### Crystals that contain scandium: formation energy and mean nearest-neighbour distance

Calculations with MACE-MPA-0 in MACE 0.3.16 provide the formation energy and mean nearest-neighbour distance of the 14 crystals that contain scandium shown in the table below.

| crystal | formation energy (eV/atom) | mean nearest-neighbour distance (Å) |
|---|---|---|
| Sc3In3B2N8 (P3m1) | −0.44 | 1.9184 |
| Sc5Sn3 (P6_3/mcm) | −0.69 | 2.9365 |
| Sc2AlIn3N6 (P1) | −0.76 | 2.0325 |
| YSc3Ga3In2N9 (P31m) | −0.79 | 2.1805 |
| ScAlInN3 (Imm2) | −0.88 | 2.1329 |
| ScBN2 (Pmc2_1) | −1.06 | 1.7196 |
| LaScB2S6 (R-3) | −1.15 | 2.0046 |
| Sc5In2N7 (I-4m2) | −1.16 | 2.1267 |
| YSc2GaN4 (C2/m) | −1.31 | 2.1718 |
| Sc2Ti2S7 (C2/m) | −1.41 | 2.3489 |
| ScGa3Cu4O8 (P-3m1) | −1.71 | 1.9136 |
| ScAlGa2O6 (R3) | −2.67 | 1.9375 |
| LaSc2InO6 (R3) | −3.04 | 2.1403 |
| LaSc3Al4O12 (Im-3m) | −3.10 | 1.9877 |

At the extremes of the table are Sc3In3B2N8, whose formation energy of −0.44 eV/atom is the highest formation energy listed, and LaSc3Al4O12, whose formation energy of −3.10 eV/atom is the lowest formation energy. In these data, knowledge of the formation energy gives little indication of the mean nearest-neighbour distance. Of the crystals in the table, 4 contain oxygen. Their mean formation energy is −2.63 eV/atom, while that of the remaining crystals is −0.96 eV/atom.